### Crystals that contain tin: band gaps

For 10 crystals that contain tin, the following table gives the band gaps as calculated with HSE03 in VASP 6.6.1. A relaxation with LDA provides the crystal structures used here. The mean atomic mass is given by the formula and is not a calculated result.

```
crystal	structure	mean atomic mass (u)	band gap (eV)
Sn2TeSe	P4/mmm	111.00	0.0
SiGe18Sn	Cm	72.71	0.6
Ge9Sn	Cm	77.24	0.0
MgSnO3	R-3	38.20	4.4
SnPbTeS	R3m	121.39	0.6
TiSnO4	I-4m2	38.43	3.8
BaSnO3	cubic perovskite	60.81	2.8
Ba2TiSnO6	Fm-3m	53.72	4.6
SnO2	I4_1/amd	50.24	3.3
SnPbTeSe	I-4m2	133.12	0.2
```

Crystals with a larger band gap tend to have a lower mean atomic mass, though the relation is not strict. An exception is SnPbTeS: its band gap of 0.6 eV is larger than that of Ge9Sn (0.0 eV), while its mean atomic mass of 121.39 u is higher than that of Ge9Sn (77.24 u). Of the crystals in the table, 5 contain oxygen. Their mean band gap is 3.8 eV, that of the others 0.3 eV.